**Calculated gap between filled and empty levels and maximum atomic spin moment of point defects in crystals that contain silicon**

Listed below are 6 point defects in crystals that contain silicon. For each, the gap between filled and empty levels and maximum atomic spin moment were calculated with PBE+D3(BJ), using GPAW 26.7.0.

<table>
<tr><th>crystal</th><th>crystal structure</th><th>defect</th><th>gap between filled and empty levels (eV)</th><th>max. spin moment of an atom (μB)</th></tr>
<tr><td>SiS2</td><td>Ibam</td><td>P-doped, cell of 36 atoms</td><td>0.7</td><td>0.27</td></tr>
<tr><td>SiSe2</td><td>Ibam</td><td>25% Cl</td><td>0.4</td><td>0.23</td></tr>
<tr><td>SiPBr</td><td>Ima2</td><td>S-doped, cell of 30 atoms</td><td>0.1</td><td>0.20</td></tr>
<tr><td>ZnAl2SiO6</td><td>P-3m1</td><td>Zn vacancy, cell of 39 atoms</td><td>0.0</td><td>0.16</td></tr>
<tr><td>MgAl2SiO6</td><td>P-3m1</td><td>Mg vacancy, cell of 39 atoms</td><td>0.0</td><td>0.20</td></tr>
<tr><td>Hg2SiO4</td><td>Fddd</td><td>Hg vacancy, cell of 27 atoms</td><td>0.0</td><td>0.20</td></tr>
</table>

A larger maximum atomic spin moment tends to go with a larger gap between filled and empty levels. The rule does not hold for every pair. For the 3 crystals that contain oxygen, the gap between filled and empty levels averages 0.0 eV. For all others it averages 0.4 eV.